**Lattice parameter a and Debye temperature of crystals of space group P-43m that contain carbon**

Calculated lattice parameter a and Debye temperature of 14 crystals of space group P-43m that contain carbon. Method PET-OMAD-S, program UPET.

| crystal | a (Å) | elastic Debye temperature (K) |
|---|---|---|
| SiSn3C4 | 4.86 | 510.22 |
| SnC7 | 3.99 | 990.16 |
| Si3GeC4 | 4.41 | 959.47 |
| SiGe3C4 | 4.51 | 772.66 |
| GeSn4C3 | 5.31 | 353.88 |
| Li4Al3GaC4 | 4.91 | 952.99 |
| GeC7 | 3.84 | 1375.75 |
| Li4AlGa3C4 | 4.93 | 800.38 |
| SiC7 | 3.79 | 1641.52 |
| Si3C5 | 4.18 | 1307.48 |
| Si4GeC3 | 4.66 | 760.89 |
| Si5C3 | 4.64 | 857.47 |
| Si3SnC4 | 4.52 | 824.09 |
| Ge7C | 5.40 | 344.38 |

The highest Debye temperature belongs to SiC7 at 1641.52 K, the lowest Debye temperature to Ge7C at 344.38 K. Crystals with a higher Debye temperature mostly have a smaller lattice parameter a. Li4Al3GaC4 and SiGe3C4 go against this. Li4Al3GaC4 has the higher Debye temperature (952.99 K against 772.66 K) but a larger lattice parameter a (4.91 Å against 4.51 Å).